To get a feel for how such data can be read, we start from a table of 11 crystals of two elements. Their density of states near the Fermi level and Fermi velocity were calculated with WC in GPAW. The structures used here were not relaxed with the same method but had been relaxed beforehand with PBE. The mean atomic mass in the table is not a result of the calculations. It follows directly from the chemical formula.

```
crystal	mean atomic mass (u)	DOS within 0.2 eV of the Fermi level (states/eV per atom)	mean Fermi velocity (×10⁵ m/s)
PdPt (P4/mmm)	150.8	1.92	3.21
IrMo (Pmma)	144.1	0.70	5.51
PbBi (WC type)	208.1	0.59	10.91
PbBi (R-3m)	208.1	0.56	11.43
PbBi (P4/mmm)	208.1	0.53	10.97
SiPb (I-4m2)	117.6	0.49	11.36
InSb (Pmmn)	118.3	0.44	10.37
Li3In (Fm-3m)	33.9	0.41	8.32
SiGe (I-4m2)	50.4	0.37	12.96
MgZn (Pmmn)	44.8	0.31	10.06
NiSi2 (fluorite)	38.3	0.31	6.83
```

It is worth checking whether the Fermi velocity and the mean atomic mass are related, but in this table there is no clear connection between them. It can also help to split the table into groups. The 4 crystals that contain lead have a mean Fermi velocity of 11.17 ×10⁵ m/s, while the rest have a mean of 8.18 ×10⁵ m/s. If we sort the table by Fermi velocity, SiGe comes out on top with 12.96 ×10⁵ m/s, and PdPt sits at the bottom with 3.21 ×10⁵ m/s.